The table lists the density of states near the Fermi level, density and volume per atom of 7 crystals that contain zirconium, calculated with PBEsol in Quantum ESPRESSO 7.5. Unlike the other columns, the mean atomic mass comes directly from the formula, not from the calculations.

| crystal | DOS within 0.2 eV of the Fermi level (states/eV per atom) | density (g/cm³) | mean atomic mass (u) | volume per atom (Å³) |
|---|---|---|---|---|
| SrZrPt2Bi2 (R3m) | 0.145 | 10.85 | 164.49 | 25.171 |
| ZrHf3C2N2 (Pm) | 0.247 | 11.80 | 84.84 | 11.940 |
| ZrHfPd2Si4 (Pm) | 0.370 | 7.78 | 74.36 | 15.873 |
| CaZrMn2Co2 (Imm2) | 1.034 | 6.92 | 59.84 | 14.358 |
| MgZr (WC type) | 0.602 | 4.44 | 57.76 | 21.587 |
| Zr3VC2N2 (R3m) | 0.337 | 6.90 | 47.08 | 11.337 |
| ZrTi2N2O (I4mm) | 0.517 | 6.20 | 38.50 | 10.315 |

A higher density mostly goes with a higher mean atomic mass. Compared with SrZrPt2Bi2, ZrHf3C2N2 has a higher density, 11.80 g/cm³ against 10.85 g/cm³, and nevertheless a lower mean atomic mass, 84.84 u against 164.49 u. SrZrPt2Bi2 is the less dense of the two despite its heavier atoms, because they occupy more space: 25.171 Å³ per atom against 11.940 Å³ for ZrHf3C2N2.